A table of band gap, ionisation energy and electron affinity for films with (11-20) faces that contain oxygen

We calculated the band gap, ionisation energy and electron affinity of 9 films with (11-20) faces that contain oxygen with r2SCAN+rVV10 in VASP 6.6.1 and list the results below. Structural relaxation preceded these calculations and used PBEsol.

| crystal | crystal structure | film | band gap (eV) | ionisation energy (eV) | electron affinity (eV) |
|---|---|---|---|---|---|
| MgO(11-20) | wurtzite | 9.9 Å | 3.692 | 5.95 | 2.3 |
| SrCaO2(11-20) | P-6m2 | 8.5 Å | 1.276 | 2.48 | 1.2 |
| K3Ca3Se2C3O7F3(11-20) | – | 8 Å, Se at the surface | 3.264 | 5.31 | 2.0 |
| K3Ca3C3S2O7F3(11-20) | – | 8 Å, S at the surface | 3.910 | 5.80 | 1.9 |
| MgZnO2(11-20) | – | 8 Å, Mg at the surface | 1.358 | 4.85 | 3.5 |
| Al2CO(11-20) | P-6m2 | 6.9 Å | 2.652 | 5.45 | 2.8 |
| YCuO2(11-20) | R-3m | 7.0 Å | 2.403 | 4.11 | 1.7 |
| KCaCO3F(11-20) | – | 8 Å, O at the surface | 4.560 | 6.08 | 1.5 |
| Li2Ga2S3O(11-20) | – | 8 Å, O at the surface | 2.709 | 6.02 | 3.3 |

KCaCO3F(11-20) has the highest ionisation energy in the table, at 6.08 eV, and SrCaO2(11-20) the lowest, at 2.48 eV. Crystals with a higher ionisation energy tend to have a larger band gap as well. Li2Ga2S3O(11-20) is an exception: its ionisation energy is higher than that of K3Ca3C3S2O7F3(11-20) (6.02 eV against 5.80 eV), yet its band gap is smaller (2.709 eV against 3.910 eV).